Calculated outward shift of the neighbours, density of states near the Fermi level and maximum shift of a host atom in point defects in crystals that contain tungsten

Here 7 point defects in crystals that contain tungsten are listed with outward shift of the neighbours, density of states near the Fermi level and maximum shift of a host atom. These values were calculated in GPAW 26.7.0 with PBEsol.

| crystal | crystal structure | defect | mean outward shift of neighbours (Å) | DOS within 0.4 eV of the Fermi level (states/eV per atom) | max. shift of a host atom (Å) |
|---|---|---|---|---|---|
| AlWMo2 | Heusler | Al vacancy, cell of 31 atoms | -0.2 | 0.869 | 0.157 |
| WB | Cmcm | B vacancy, cell of 27 atoms | 0.0 | 0.376 | 0.036 |
| TaWMo2P4 | Amm2 | Mo vacancy (site 1 of 2), cell of 23 atoms | -0.1 | 0.338 | 0.089 |
| WMoSi3Ge | P4mm | Ge-on-Mo antisite, cell of 24 atoms | 0.1 | 0.301 | 0.084 |
| TaWSi4 | Cmmm | Ta-on-Si antisite (next to 5 Si, 2 Ta and 3 W), cell of 36 atoms | 0.1 | 0.286 | 0.069 |
| WMoSi2Ge2 | P4mm | Ge-on-Si antisite (next to 5 Ge, 4 Mo and 1 W), cell of 24 atoms | 0.0 | 0.196 | 0.023 |
| WSiGe | I4mm | Si-on-Ge antisite, cell of 27 atoms | 0.0 | 0.194 | 0.031 |

The table shows a tendency. As the density of states near the Fermi level grows, the maximum shift of a host atom mostly grows as well. The tendency fails for the B vacancy in WB and the Ge-on-Mo antisite in WMoSi3Ge. The density of states near the Fermi level is 0.376 states/eV per atom for the B vacancy in WB and 0.301 states/eV per atom for the Ge-on-Mo antisite in WMoSi3Ge. The maximum shift of a host atom is 0.036 Å for the B vacancy in WB and 0.084 Å for the Ge-on-Mo antisite in WMoSi3Ge, so that of the B vacancy in WB is smaller. The maximum shift of a host atom is largest for the Al vacancy in AlWMo2 (0.157 Å). It is smallest for the Ge-on-Si antisite in WMoSi2Ge2 (0.023 Å).